# Results for crystals of space group Cmmm: mean nearest-neighbour distance and formation energy

Listed here are the mean nearest-neighbour distance and formation energy of 14 crystals of space group Cmmm, as obtained from MACE-MPA-0 calculations run in MACE. One column, the mean atomic mass, comes from the formula rather than from the calculations.

```
crystal,mean atomic mass (u),mean nearest-neighbour distance (Å),formation energy (eV/atom)
Ta5WC6,96.7,2.2133,-0.5118
Ga3Pt5,148.1,2.6227,-0.5714
YSc2Al3O9,26.9,1.9289,-3.1214
CoNi4Si5,43.4,2.4122,-0.3080
SiTeO4,36.6,1.8705,-1.7058
ZrHfO4,55.6,2.1033,-3.5947
Ba3ZrTi2O9,49.5,2.1765,-3.2631
TiTa3C4,79.8,2.2088,-0.7472
Ni3Cu,59.9,2.4194,0.0816
CaZn4Cu,60.9,2.6650,-0.2324
Hf3VN4,80.3,2.2269,-1.6078
Zr3SiO8,35.8,1.9437,-3.2055
Ba3Co,117.7,3.0698,0.3252
Sr3ZrSn2O9,49.0,2.2069,-2.6818
```

As a rule, the formation energy is higher where the mean nearest-neighbour distance is larger, though the rule is not strict. The tendency does not hold for Ba3ZrTi2O9 and SiTeO4. With 2.1765 Å against 1.8705 Å, Ba3ZrTi2O9 has the larger mean nearest-neighbour distance, but with -3.2631 eV/atom against -1.7058 eV/atom, its formation energy is lower. Likewise, Ga3Pt5 does not follow the tendency when set beside CoNi4Si5. Although Ga3Pt5 has a larger mean nearest-neighbour distance than CoNi4Si5 (2.6227 Å and 2.4122 Å), its formation energy is lower, at -0.5714 eV/atom against -0.3080 eV/atom for CoNi4Si5.